Table of density of states near the Fermi level, mean nearest-neighbour distance and work function for films with (110) faces that contain magnesium

Calculations with PBE in VASP gave the density of states near the Fermi level, mean nearest-neighbour distance and work function of 13 films with (110) faces that contain magnesium shown in the table.

```
crystal         crystal structure                     film  DOS within 0.2 eV of the Fermi level (states/eV per atom)  mean nearest-neighbour distance (Å)  work function (eV)
MgAlAg2(110)              Heusler                    6.9 Å                                                       0.36                               2.7984                4.25
MgCd(110)                       –   8 Å, Cd at the surface                                                       0.38                               2.9796                3.81
MgHg2(110)                 I4/mmm                    5.5 Å                                                       0.40                               2.9889                3.98
Mg2ZnPd(110)              Heusler                   11.4 Å                                                       0.40                               2.7430                3.98
MgPd(110)               CsCl type                    9.0 Å                                                       0.43                               2.7176                4.05
Li3Mg2(110)                     –   9 Å, Li at the surface                                                       0.55                               2.9167                3.24
MgNi2Sn(110)              Heusler                    8.7 Å                                                       0.58                               2.6034                4.10
LaMgAlAu(110)               F-43m                   12.7 Å                                                       0.58                               2.9753                3.46
Mg2Sc3Ag5(110)                  –  12 Å, Mg at the surface                                                       0.77                               2.9032                3.75
LaMgHg2(110)              Heusler                    7.9 Å                                                       0.88                               3.1526                3.47
SrMg(110)               CsCl type                   14.8 Å                                                       0.97                               3.5348                2.81
Li2Mg2Sc(110)                   –   9 Å, Sc at the surface                                                       1.02                               2.9534                3.31
Li2LuMg(110)              Heusler                    7.5 Å                                                       1.15                               2.9474                3.30
```

The highest density of states near the Fermi level in the table is that of Li2LuMg(110) (1.15 states/eV per atom), the lowest that of MgAlAg2(110) (0.36 states/eV per atom). A higher density of states near the Fermi level mostly goes with a smaller work function. The tendency does not hold for MgNi2Sn(110) compared with MgCd(110). Although MgNi2Sn(110) has the higher density of states near the Fermi level (0.58 states/eV per atom, against 0.38 states/eV per atom for MgCd(110)), its work function of 4.10 eV is larger than the 3.81 eV of MgCd(110). The 3 crystals that contain lithium have a mean density of states near the Fermi level of 0.91 states/eV per atom. For the others, the mean is 0.57 states/eV per atom.